For 15 crystals of three elements, the table reports minimum optical phonon frequency, mean nearest-neighbour distance, elastic constant C33 and Young's modulus. All entries come from PET-OMat-S+D3(BJ) calculations run in UPET.

| crystal | structure | min. optical phonon at Γ (cm⁻¹) | mean nearest-neighbour distance (Å) | C33 (GPa) | Young's modulus (GPa) |
|---|---|---|---|---|---|
| TiSi5N8 | I-4 | 129.5 | 1.75 | 308 | 275 |
| Si3Ge3N8 | P-6 | 133.3 | 1.77 | 456 | 247 |
| GaInN2 | P3m1 | 109.5 | 2.00 | 299 | 195 |
| MgSnN2 | P3m1 | 127.2 | 2.05 | 201 | 155 |
| Al3As2P | P3m1 | 61.1 | 2.41 | 152 | 105 |
| Ga4In3P7 | R3m | 33.8 | 2.40 | 148 | 96 |
| MoTeS | R3m | 159.1 | 2.52 | 96 | 91 |
| AlInAs2 | P-4m2 | 61.6 | 2.51 | 87 | 79 |
| In2AsP | R3m | 43.4 | 2.58 | 110 | 72 |
| Hf3SeS5 | P3m1 | 23.0 | 2.55 | 50 | 71 |
| LiInS2 | I-42d | 83.6 | 2.41 | 59 | 45 |
| RbCdP | P4/nmm | 73.1 | 2.96 | 46 | 43 |
| Ga2TeS | R3m | 53.8 | 2.48 | 36 | 40 |
| ZnSnSe2 | R3m | 37.2 | 2.56 | 39 | 38 |
| CdPbAs2 | I-42d | 18.8 | 2.67 | 58 | 36 |

Young's modulus and elastic constant C33 tend to rise together here: where the Young's modulus is higher, the elastic constant C33 is usually higher too. Consider RbCdP and CdPbAs2. Although the Young's modulus of RbCdP is higher (43 GPa against 36 GPa), its elastic constant C33 is lower: 46 GPa against 58 GPa. Crystals that contain nitrogen, 4 in all, reach a mean Young's modulus of 218 GPa. The remaining ones come to 65 GPa.